Calculated quantities: transverse speed of sound, estimated Vickers hardness, band gap and bulk modulus. Set: 8 crystals with the zinc-blende structure. Method: PW91. Program: GPAW 26.7.0.

| crystal | transverse speed of sound (km/s) | estimated Vickers hardness (GPa) | band gap (eV) | bulk modulus (GPa) |
|---|---|---|---|---|
| BAs | 5.0 | 18.98 | 1.23 | 133 |
| InN | 2.8 | 7.99 | 0.00 | 124 |
| AlP | 4.5 | 7.14 | 1.64 | 83 |
| GaP | 3.5 | 7.47 | 1.45 | 79 |
| AlSb | 2.7 | 4.42 | 1.26 | 50 |
| InAs | 2.2 | 3.85 | 0.00 | 50 |
| GaSb | 2.3 | 4.38 | 0.00 | 46 |
| InSb | 1.9 | 3.04 | 0.00 | 38 |

Mean band gap: 0.00 eV for the 3 crystals that contain indium, 1.12 eV for the remaining crystals. On the whole, transverse speed of sound follows band gap. Entries with a larger band gap mostly show a higher transverse speed of sound. GaP and BAs deviate from this tendency. GaP has the larger band gap of the two (1.45 eV against 1.23 eV), yet its transverse speed of sound is lower than that of BAs (3.5 km/s against 5.0 km/s).